Calculated with r2SCAN in VASP, the band gap, mean nearest-neighbour distance and formation energy of 11 crystals that contain yttrium are listed here. Mean atomic mass needs no calculation and is derived from the formula.

```json
[
  {"crystal": "YTiAl2O6 (R3)", "mean atomic mass (u)": 28.67, "band gap (eV)": 0.80, "mean nearest-neighbour distance (Å)": 1.9522, "formation energy (eV/atom)": -3.3438},
  {"crystal": "YAlO3 (cubic perovskite)", "mean atomic mass (u)": 32.78, "band gap (eV)": 3.42, "mean nearest-neighbour distance (Å)": 1.9924, "formation energy (eV/atom)": -3.5845},
  {"crystal": "La2YAl3O9 (P-3m1)", "mean atomic mass (u)": 39.44, "band gap (eV)": 3.77, "mean nearest-neighbour distance (Å)": 2.0250, "formation energy (eV/atom)": -3.6459},
  {"crystal": "YNbCd2O6 (Cc)", "mean atomic mass (u)": 50.26, "band gap (eV)": 3.10, "mean nearest-neighbour distance (Å)": 2.0482, "formation energy (eV/atom)": -2.4546},
  {"crystal": "LaYMgO4 (Aem2)", "mean atomic mass (u)": 45.16, "band gap (eV)": 4.32, "mean nearest-neighbour distance (Å)": 2.0949, "formation energy (eV/atom)": -3.5162},
  {"crystal": "YSc2N3 (P4/mmm)", "mean atomic mass (u)": 36.81, "band gap (eV)": 0.37, "mean nearest-neighbour distance (Å)": 2.2674, "formation energy (eV/atom)": -2.0818},
  {"crystal": "YNbN2 (P-6m2)", "mean atomic mass (u)": 52.46, "band gap (eV)": 0.00, "mean nearest-neighbour distance (Å)": 2.2791, "formation energy (eV/atom)": -1.5374},
  {"crystal": "YH2Cl (P6/mmm)", "mean atomic mass (u)": 31.59, "band gap (eV)": 0.68, "mean nearest-neighbour distance (Å)": 2.3183, "formation energy (eV/atom)": -1.2760},
  {"crystal": "LuYAl6 (P4/mmm)", "mean atomic mass (u)": 53.22, "band gap (eV)": 0.00, "mean nearest-neighbour distance (Å)": 2.9531, "formation energy (eV/atom)": -0.4480},
  {"crystal": "YNb (R-3m)", "mean atomic mass (u)": 90.91, "band gap (eV)": 0.00, "mean nearest-neighbour distance (Å)": 3.2085, "formation energy (eV/atom)": 0.5181},
  {"crystal": "YSb (CsCl type)", "mean atomic mass (u)": 105.33, "band gap (eV)": 0.00, "mean nearest-neighbour distance (Å)": 3.2933, "formation energy (eV/atom)": -0.9537}
]
```

Where the formation energy is higher, the band gap is mostly smaller. YNbCd2O6 and YTiAl2O6 go against this tendency. The formation energy of YNbCd2O6 is -2.4546 eV/atom and that of YTiAl2O6 is -3.3438 eV/atom, but the band gap of YNbCd2O6, 3.10 eV, is larger than that of YTiAl2O6, 0.80 eV. For the 5 crystals that contain oxygen, the band gap averages 3.08 eV. The remaining crystals average 0.18 eV.